### Calculated band gaps for crystals of space group Cm

The table lists band gaps for 9 crystals of space group Cm, calculated at the AM05 level with SIESTA. All crystal structures are those relaxed with PBE before the present runs. Mean atomic masses are taken from the formulas, not from the calculations.

<table>
<tr><th>crystal</th><th>mean atomic mass (u)</th><th>band gap (eV)</th></tr>
<tr><td>ZrHfTi2Si8</td><td>49</td><td>0.00</td></tr>
<tr><td>TaSi3C4</td><td>39</td><td>0.00</td></tr>
<tr><td>Y2HfNbO7</td><td>51</td><td>0.00</td></tr>
<tr><td>Ge3SnTe3Se</td><td>100</td><td>0.33</td></tr>
<tr><td>Ga3AlAs4</td><td>67</td><td>0.51</td></tr>
<tr><td>AlGa5P6</td><td>47</td><td>1.63</td></tr>
<tr><td>Y2HfGeO7</td><td>49</td><td>1.95</td></tr>
<tr><td>Y2HfTiO7</td><td>47</td><td>2.74</td></tr>
<tr><td>Y2ZrHfO7</td><td>51</td><td>3.83</td></tr>
</table>

Averaged over the 4 crystals that contain oxygen, the band gap is 2.13 eV, compared with 0.49 eV for the rest. The table gives no sign of a systematic relation between band gap and mean atomic mass.